# Crystals that contain iron and their maximum atomic orbital moment and net spin moment per atom

We calculated the maximum atomic orbital moment and net spin moment per atom of 11 crystals that contain iron with PBEsol+SOC, using VASP, and the results are listed below. We did not relax the structures with the same method. They had already been relaxed with PBEsol. Unlike the other columns, the mean atomic mass is taken from the formula and not from the calculations.

```
crystal   structure  mean atomic mass (u)  max. orbital moment of an atom (μB)  net moment per atom (μB)
FeCo5         P-62m                    58                                0.081                     1.692
Fe3Sn    Cu3Au type                    72                                0.072                     1.620
MnFe2Co      P4/mmm                    56                                0.069                     1.856
FeNi2     CdI2 type                    58                                0.064                     1.239
ZnFeCo2     Heusler                    60                                0.050                     1.185
Fe3Ni          C2/m                    57                                0.049                     1.948
FeNiAs        P-62m                    63                                0.049                     0.450
FeMo      CsCl type                    76                                0.049                     0.908
Al3Fe5         Cmmm                    45                                0.039                     0.420
FePt3        P4/mmm                   160                                0.037                     0.000
AlFe2Sn     Heusler                    64                                0.011                     0.080
```

If you compare pairs of crystals, the one with the larger maximum atomic orbital moment mostly also has the larger net spin moment per atom. The tendency does not hold for Fe3Sn and Fe3Ni. The maximum atomic orbital moment of Fe3Sn is 0.072 μB and that of Fe3Ni is 0.049 μB, but the net spin moment per atom of Fe3Sn (1.620 μB) is smaller than that of Fe3Ni (1.948 μB). FeCo5 comes out on top in maximum atomic orbital moment, at 0.081 μB, while AlFe2Sn sits at the bottom with 0.011 μB.